Gap between filled and empty levels and change in volume per atom for a set of palladium-doped crystals

All the values in the table below come from calculations, not measurements: PBE in VASP 6.6.1 was used to work out the gap between filled and empty levels and change in volume per atom of 13 palladium-doped crystals.

| crystal | crystal structure | defect | gap between filled and empty levels (eV) | change in volume (%) |
|---|---|---|---|---|
| K2NiAs2 | C2/c | Pd-doped, cell of 30 atoms | 0.15 | 1.192 |
| Li2HfWO6 | R3 | Pd-doped, cell of 40 atoms | 0.00 | 2.262 |
| RbHfCuN2 | P-4m2 | Pd-doped, cell of 30 atoms | 0.00 | 1.952 |
| RuSb2 | Pnnm | Pd-doped, −2.4% biaxial strain in the (001) plane, cell of 24 atoms | 0.00 | 1.763 |
| Cu3AsS4 | Pmn2_1 | Pd-doped, cell of 32 atoms | 0.00 | 0.993 |
| Zr3HfO8 | Immm | Pd-doped, cell of 24 atoms | 0.96 | -1.753 |
| HfO2 | I4_1/amd | Pd-doped, cell of 30 atoms | 1.62 | -1.129 |
| RbKPt4Se6 | R3m | Pd-doped, cell of 24 atoms | 0.64 | -0.057 |
| Cu2ZnSnSe4 | I-4 | Pd-doped, cell of 32 atoms | 0.00 | 0.722 |
| SiGeO4 | Cmmm | Pd-doped, cell of 24 atoms | 0.80 | 1.636 |
| Li2TaNbO6 | R3 | Pd-doped, cell of 40 atoms | 0.00 | 2.126 |
| ZrO2 | Pnma | Pd-doped, cell of 24 atoms | 0.72 | -3.883 |
| HfTiO4 | Pmma | Pd-doped, cell of 24 atoms | 1.04 | 0.767 |

Broadly speaking, where the change in volume per atom is larger, the gap between filled and empty levels is smaller. Compare Pd-doped SiGeO4 with Pd-doped Cu2ZnSnSe4. Although Pd-doped SiGeO4 has the larger change in volume per atom of the two (1.636 % and 0.722 %), its gap between filled and empty levels of 0.80 eV is larger than the 0.00 eV of Pd-doped Cu2ZnSnSe4. Comparing Pd-doped HfTiO4 with Pd-doped ZrO2 gives another counter-example. Of the two, Pd-doped HfTiO4 has the larger change in volume per atom, 0.767 % rather than -3.883 %, and yet the gap between filled and empty levels of Pd-doped HfTiO4, 1.04 eV, is larger than the 0.72 eV found for Pd-doped ZrO2.